**Calculated density and volume per atom of crystals that contain cadmium**

Using the unnamed code at the PBEsol+D4 level, the density and volume per atom were computed for 6 crystals that contain cadmium, and the table below reports them. While the other values are calculated, the mean atomic mass is simply obtained from the chemical formula.

| crystal | density (g/cm³) | volume per atom (Å³) | mean atomic mass (u) |
|---|---|---|---|
| CdO (rock salt) | 8.4 | 12.7 | 64.20 |
| CdF2 (fluorite) | 6.5 | 12.9 | 50.14 |
| CdS (rock salt) | 6.2 | 19.3 | 72.23 |
| CdS (zinc blende) | 4.9 | 24.3 | 72.23 |
| CdSe (zinc blende) | 5.8 | 27.6 | 95.69 |
| CdTe (zinc blende) | 6.0 | 33.4 | 120.00 |

Comparing the columns shows that a smaller volume per atom mostly accompanies a higher density, even if the pattern has exceptions. One exception is CdTe compared with CdS (zinc blende). Although the density of CdTe is higher, at 6.0 g/cm³ against 4.9 g/cm³, its volume per atom of 33.4 Å³ is larger than the 24.3 Å³ of CdS (zinc blende). With a mean atomic mass of 120.00 u against 72.23 u, the atoms of CdTe are heavier on average than those of CdS (zinc blende). As density is this mass divided by the volume per atom, it is this difference that makes CdTe the denser crystal despite its larger volume per atom. A mean density of 5.6 g/cm³ is found for the 3 crystals that have the zinc-blende structure, and one of 7.0 g/cm³ for the remaining crystals. The highest density in this set belongs to CdO (8.4 g/cm³), and the lowest density belongs to CdS (zinc blende) (4.9 g/cm³). The density grows steadily through the series CdS (zinc blende) 4.9 g/cm³, CdSe 5.8 g/cm³, CdTe 6.0 g/cm³, where one element is replaced by the next one down its group.